The table lists effective electron mass, density and formation energy for 7 crystals that contain gallium. All values were obtained from r2SCAN+rVV10 calculations in VASP.

```
crystal          electron mass (mₑ)  density (g/cm³)  formation energy (eV/atom)
GaIn2N3 (Cmcm)                 0.08              7.0                       −0.17
GaBAsN (Amm2)                  0.57              4.3                       −0.35
Ga5BN6 (P-62m)                 0.27              4.9                       −0.39
Ga4As3P (Pc)                   0.08              5.1                       −0.45
GaBN2 (Pmma)                   0.48              3.9                       −0.58
Na2AlGaS4 (I-4)                0.31              2.5                       −1.32
Sc5GaN6 (P-62m)                0.48              4.0                       −1.84
```

With 7.0 g/cm³, the density of GaIn2N3 is the highest in the set. At the other end, Na2AlGaS4 has 2.5 g/cm³. A higher density mostly goes with a higher formation energy, though not in every case. An exception is Ga4As3P, whose density of 5.1 g/cm³ exceeds that of GaBAsN (4.3 g/cm³), yet whose formation energy (−0.45 eV/atom) is lower than that of GaBAsN (−0.35 eV/atom).